For 7 crystals of space group P4/mmm, the elastic constant C13 and mean nearest-neighbour distance were computed with SevenNet-l3i5 in SevenNet. The table shows them.

```
crystal     C13 (GPa)  mean nearest-neighbour distance (Å)
SrFeCO2            80                               2.0900
Cu6PdRuN2         146                               2.0924
ZrVC2              96                               2.2294
ZrSn2PbO6          85                               2.2772
SrCaCu2S4          32                               2.5062
Ti2Al8NiCu         74                               2.5680
Ca2ZnCdSe4         33                               2.8973
```

There is a tendency for the elastic constant C13 to be lower in crystals whose mean nearest-neighbour distance is larger. Compare ZrVC2 with SrFeCO2: mean nearest-neighbour distance 2.2294 Å against 2.0900 Å, elastic constant C13 96 GPa against 80 GPa. The mean nearest-neighbour distance of ZrVC2 is larger, and still its elastic constant C13 is higher.

The mean nearest-neighbour distance is largest for Ca2ZnCdSe4 (2.8973 Å) and smallest for SrFeCO2 (2.0900 Å). The mean nearest-neighbour distance of SrFeCO2 is 2.0900 Å, that of Cu6PdRuN2 2.0924 Å, almost equal. Their elastic constants C13 differ clearly, 80 GPa against 146 GPa.